The table lists the work function and density of states near the Fermi level of 20 films with (11-20) faces that contain silicon, all calculated with PBE in SIESTA. The structures used here come from an earlier relaxation carried out with PBEsol.

```
crystal	crystal structure	film	work function (eV)	DOS within 0.2 eV of the Fermi level (states/eV per atom)
TiTaSi2(11-20)	P-6m2	8.7 Å	3.135	0.6
Co3Ni5Ru2Si20(11-20)	–	9 Å, Ru at the surface	4.750	0.4
Si2GeC(11-20)	P3m1	3.4 Å	4.391	0.1
SnGeSiC(11-20)	R3m	5.6 Å	4.664	0.4
VSiC2(11-20)	R3m	7.7 Å	4.295	0.4
Si3Ge2C(11-20)	P3m1	5.4 Å	4.708	0.4
CoNiSi4(11-20)	R-3m	5.7 Å	4.699	0.6
Y2Sc2Si3(11-20)	P-6m2	11.8 Å	3.295	0.7
CaAl2Si2(11-20)	P-3m1	6.2 Å	3.913	0.3
TaSiC2(11-20)	R3m	4.8 Å	4.236	0.3
W2SiGe(11-20)	P-6m2	7.8 Å	4.404	0.7
BaSi2(11-20)	P6/mmm	8.2 Å	2.792	0.4
Co2NiSi6(11-20)	P-3m1	5.7 Å	4.732	0.5
MgAl2Si2(11-20)	–	8 Å, Al at the surface	4.064	0.1
CoCuSi4(11-20)	R-3m	5.8 Å	4.840	0.5
Si2GeSnC2(11-20)	P3m1	5.2 Å	4.553	0.3
Si3C(11-20)	R3m	8.3 Å	4.550	0.3
CoNi2Si6(11-20)	P-3m1	7.6 Å	4.729	0.3
Ca2MgScSi2(11-20)	–	9 Å, Sc at the surface	2.776	0.9
Co3Ni5Ir2Si20(11-20)	–	9 Å, Ir at the surface	4.821	0.3
```

Between work function and density of states near the Fermi level the table reveals no consistent trend.